## Formation energy and band gap in a set of crystals that contain aluminium

Here are 9 crystals that contain aluminium. The columns show formation energy and band gap. These are calculated values. The method is PBEsol, and the program is Quantum ESPRESSO. The atomic mass values are not results of the calculations. They follow from the composition in the formula.

| crystal | structure | mean atomic mass (u) | formation energy (eV/atom) | band gap (eV) |
|---|---|---|---|---|
| TiNb3Al4Ru8 | R-3m | 78 | -0.67 | 0.000 |
| Al3W2 | I4/mmm | 90 | 0.09 | 0.000 |
| VZn2Al | P4/mmm | 52 | -0.16 | 0.000 |
| ScAlCdAg | F-43m | 73 | -0.26 | 0.000 |
| AlGa2SbAs2 | Cm | 73 | -0.25 | 0.218 |
| YScAlN3 | Cmmm | 34 | -1.55 | 0.226 |
| Sc4AlGaN6 | Cmmm | 30 | -1.58 | 0.268 |
| GaAlN2 | I4_1/amd | 31 | -0.78 | 2.060 |
| AlGa4BN6 | Cm | 33 | -0.72 | 2.492 |

A higher mean atomic mass mostly goes with a smaller band gap. The link is not strict. AlGa4BN6 and Sc4AlGaN6 break this trend. AlGa4BN6 has the higher mean atomic mass of the two, 33 u against 30 u. Yet its band gap is larger: 2.492 eV against 0.268 eV.